This table gives band gap, effective hole mass and effective electron mass for 7 crystals of space group P-3m1. They were computed in VASP 6.6.1 at the PBEsol level.

```
crystal	band gap (eV)	hole mass (mₑ)	electron mass (mₑ)
SrAl2C2	0.359	0.4	0.34
Ca2PF	0.418	0.4	0.21
LiSbTe2	0.546	0.3	0.13
SrCa2Te3	1.395	0.3	0.33
LuGa2BiO6	1.647	1.5	0.38
CsRb2I3	3.518	0.8	0.28
LaScAl2O6	3.537	1.7	0.41
```

The largest effective electron mass in the table belongs to LaScAl2O6, at 0.41 mₑ, and the smallest to LiSbTe2, at 0.13 mₑ. The effective electron mass and the effective hole mass tend to rise together: a larger effective electron mass usually goes with a larger effective hole mass. SrCa2Te3 departs from this pattern relative to Ca2PF. Its effective electron mass is larger, 0.33 mₑ against 0.21 mₑ, while its effective hole mass is smaller, 0.3 mₑ against 0.4 mₑ.